### Shear modulus, elastic constant C33 and Poisson's ratio in a set of crystals of space group P4/mmm

The table below lists the shear modulus, elastic constant C33 and Poisson's ratio of 10 crystals of space group P4/mmm, all calculated with PET-OMat-S in UPET.

```
crystal,shear modulus (GPa),C33 (GPa),Poisson's ratio
Fe2Pd5Pt,68.27,205.29,0.3066
ZnPt,63.39,205.74,0.3354
Cs2TlAuI6,3.98,23.67,0.3529
ZrCoSi2,53.64,218.99,0.3217
AlInAs2,29.20,142.52,0.3169
Ti2AuPt,64.01,246.83,0.3176
HfTaC2,193.11,598.06,0.2122
MnFePd2,47.70,178.92,0.3309
GaTlSeS,13.07,50.06,0.3813
TiRh2W,81.94,348.14,0.3397
```

On the whole, crystals with a higher shear modulus also have a higher elastic constant C33, though the pattern is not without exceptions. The tendency does not always hold. For Fe2Pd5Pt the shear modulus is 68.27 GPa, for ZrCoSi2 it is 53.64 GPa. The elastic constant C33 of Fe2Pd5Pt is 205.29 GPa, which is lower than the 218.99 GPa of ZrCoSi2.